The minimum optical phonon frequency, maximum zone-centre phonon frequency without LO shift and band gap shown in the table for 9 crystals that contain gallium are not measured but computed, using PBE as implemented in CP2K 2026.2.

```
crystal     structure  min. optical phonon at Γ (cm⁻¹)  max. phonon at Γ, no LO shift (cm⁻¹)  band gap (eV)
VGaC2             R3m                              181                                   785          0.499
LiGa2Pt       Heusler                              126                                   340          0.000
Ga3InSb4         P3m1                               47                                   230          0.000
Al3GaSb4         Amm2                              -79                                   326          0.416
Ti2AlGa          Cmmm                              -84                                   333          0.000
Hf2AlGa          Cmmm                              -91                                   294          0.000
Al2GaInSb4       Pmm2                              -94                                   311          0.286
Y2GaN3         I4/mmm                             -233                                   692          0.753
GaAlN2          P-6m2                             -317                                   673          1.625
```

Crystals with a larger band gap tend to have a higher maximum zone-centre phonon frequency without LO shift as well, although this is a tendency rather than a strict rule. Al2GaInSb4 and LiGa2Pt run against this tendency. Al2GaInSb4 has the larger band gap (0.286 eV against 0.000 eV), while its maximum zone-centre phonon frequency without LO shift of 311 cm⁻¹ is lower than the 340 cm⁻¹ of LiGa2Pt.

By convention, imaginary phonon frequencies are written in the table as negative numbers, and a structure that has them is not stable in the form shown.